Crystals that contain tellurium: density, maximum zone-centre phonon frequency without LO shift and mean nearest-neighbour distance

The following table collects density, maximum zone-centre phonon frequency without LO shift and mean nearest-neighbour distance for 12 crystals that contain tellurium. These are calculated values, obtained with PBE using the unnamed plane-wave code. The mean atomic mass follows from the formula alone, so it is not among the calculated results.

| crystal | structure | density (g/cm³) | mean atomic mass (u) | max. phonon at Γ, no LO shift (cm⁻¹) | mean nearest-neighbour distance (Å) |
|---|---|---|---|---|---|
| SnTeO5 | Pnma | 4.2 | 47 | 915.52 | 1.8624 |
| CsTe2O6 | Fd-3m | 5.4 | 54 | 526.62 | 2.1422 |
| Ba2CaTeO6 | Fm-3m | 5.8 | 54 | 703.31 | 2.1986 |
| GaSbTeS2 | Imm2 | 3.9 | 77 | 322.76 | 2.4644 |
| GaCuTe2 | I-42d | 5.7 | 97 | 193.91 | 2.6153 |
| MgZnTe2 | R3m | 4.5 | 86 | 253.02 | 2.7137 |
| MgZn2PbTe4 | P-4m2 | 5.2 | 109 | 265.87 | 2.7746 |
| GeSb2Te3Se | Imm2 | 5.7 | 111 | 201.00 | 2.7977 |
| GeBi2Te3Se | Imm2 | 6.5 | 136 | 207.33 | 2.8440 |
| GaInTe2 | I222 | 5.8 | 110 | 195.22 | 2.9102 |
| CeTeO | half-Heusler | 6.1 | 95 | 175.89 | 2.9196 |
| ZnPb2TeSe2 | Immm | 7.6 | 128 | 121.98 | 2.9290 |

The maximum zone-centre phonon frequency without LO shift and the mean nearest-neighbour distance tend to move in opposite directions: where the maximum zone-centre phonon frequency without LO shift is higher, the mean nearest-neighbour distance is mostly smaller. We should not read too much into this tendency. For GeBi2Te3Se the maximum zone-centre phonon frequency without LO shift is 207.33 cm⁻¹ and for GaCuTe2 it is 193.91 cm⁻¹, so GeBi2Te3Se has the higher maximum zone-centre phonon frequency without LO shift. Its mean nearest-neighbour distance, however, is larger, at 2.8440 Å against 2.6153 Å.